Computed change in volume per atom and density of states near the Fermi level across point defects in crystals that contain nitrogen

This brief covers 7 point defects in crystals that contain nitrogen. Their change in volume per atom and density of states near the Fermi level were calculated with HSE06, run in the unnamed code.

| crystal | crystal structure | defect | change in volume (%) | DOS within 0.4 eV of the Fermi level (states/eV per atom) |
|---|---|---|---|---|
| NbN | NiAs type | Se-doped, cell of 36 atoms | 3.8 | 0.14 |
| MoN | P6_3/mmc | Ce-doped, cell of 32 atoms | 3.1 | 0.29 |
| TiN | rock salt | Lu-doped, cell of 32 atoms | 2.7 | 0.27 |
| Al3AsN2 | I-4m2 | 11.1% Se, −0.75% biaxial strain in the (001) plane | 0.6 | 0.07 |
| Hf2TiN3 | P2_1/m | 25% Zr | 0.3 | 0.29 |
| ZrN | rock salt | 3.7% Ru | -0.6 | 0.26 |
| ZrHfN2 | P-6m2 | W-doped, cell of 36 atoms | -1.1 | 0.21 |

Sorting by density of states near the Fermi level does not bring the change in volume per atom into any clear order. Values of change in volume per atom range from -1.1 % for W-doped ZrHfN2 to 3.8 % for Se-doped NbN.